Here are 10 crystals that contain nitrogen, with their band gaps as calculated with PBEsol using GPAW 26.7.0 with local orbitals. The atoms sit where a prior relaxation with PBE placed them. Mean atomic mass comes straight from the formula rather than from the calculations.

```
crystal            mean atomic mass (u)  band gap (eV)
BaCSNCl (P2_1/m)                   46.2           4.16
Ta2CN (Pmmm)                       97.0           0.00
Ge3N4 (I-43d)                      39.1           1.53
Si5GeN8 (Pm)                       23.2           3.81
In3AsPN (P3m1)                     77.4           0.00
BaTeCNCl (P2_1/m)                  65.3           2.66
Si2N2O (Cmc2_1)                    20.0           4.99
Si3Ge3N8 (C2)                      29.6           2.68
InN (wurtzite)                     64.4           0.00
Al3AsPN (P3m1)                     33.5           0.00
```

As a rule, the band gap falls as the mean atomic mass rises in this table. The tendency has exceptions, among them BaTeCNCl and Al3AsPN. Although the mean atomic mass of BaTeCNCl is higher, at 65.3 u against 33.5 u, its band gap is larger: 2.66 eV against 0.00 eV. Split the table in two. The 3 crystals that contain silicon average 3.83 eV in band gap, the remainder 1.19 eV.